For 12 crystals that contain niobium we have calculated the shear modulus and formation energy with MACE-MPA-0, using MACE 0.3.16, and the results are collected in the following table.

```
crystal      structure  shear modulus (GPa)  formation energy (eV/atom)
Nb2MnB2         P4/mbm                164.6                     -0.6667
NbReW             Cmmm                131.9                     -0.0627
HfTi2Nb3CN5         Cm                119.4                     -1.3141
TiNbAl6           C2/m                 99.2                     -0.4193
TiNbSi4           Amm2                 91.9                     -0.5159
NbCo4W           F-43m                 85.7                     -0.0632
TaNbC2              Pm                 80.6                     -0.1223
Nb2SiAs       P6_3/mmc                 78.1                     -0.4602
NbFeCo3Cu3       P-4m2                 68.0                      0.0691
Nb6GaPb           Pm-3                 62.2                     -0.0514
Y2TaNbO8            P2                 61.6                     -3.3486
HfTa2NbN4         P2/m                 60.2                     -1.1604
```

Comparing the formation energy with the shear modulus, we find no clear pattern connecting the two for these crystals. Splitting the table into the 3 crystals that contain tantalum and those that do not, we find mean values of the shear modulus of 67.5 GPa and 100.1 GPa respectively. Although the formation energy of NbReW, -0.0627 eV/atom, is close to that of NbCo4W, -0.0632 eV/atom, the shear modulus of the two is clearly different: 131.9 GPa against 85.7 GPa.